Films with (110) faces that contain arsenic: mean nearest-neighbour distance, surface energy and band gap

Below are PBE results for 7 films with (110) faces that contain arsenic. The calculations were run in GPAW 26.7.0 and give the mean nearest-neighbour distance, surface energy and band gap of each crystal.

```
crystal	crystal structure	film	mean nearest-neighbour distance (Å)	surface energy (J/m²)	band gap (eV)
AlGeAsSe(110)	P4/mmm	8.2 Å	2.64	0.3	0.00
GaAlAs2(110)	P4/mmm	5.4 Å	2.57	0.3	0.00
TlAs(110)	zinc blende	9.0 Å	2.72	0.3	0.28
InAs(110)	zinc blende	6.5 Å	2.66	0.5	0.52
Na2LiGaAs2(110)	Cmce	13.9 Å	2.69	0.5	0.72
CuSnAs2(110)	I-42d	8.2 Å	2.43	0.6	0.00
LaIr2As2(110)	P4/nmm	8.7 Å	2.59	0.9	0.00
```

Of all crystals listed, TlAs(110) has the largest mean nearest-neighbour distance (2.72 Å). CuSnAs2(110) has the smallest mean nearest-neighbour distance (2.43 Å). In this table, mean nearest-neighbour distance and band gap mostly rise together. A few crystals may depart from this. TlAs(110) and InAs(110) run against this trend. TlAs(110) has the larger mean nearest-neighbour distance (2.72 Å against 2.66 Å). Yet its band gap is smaller, at 0.28 eV against 0.52 eV.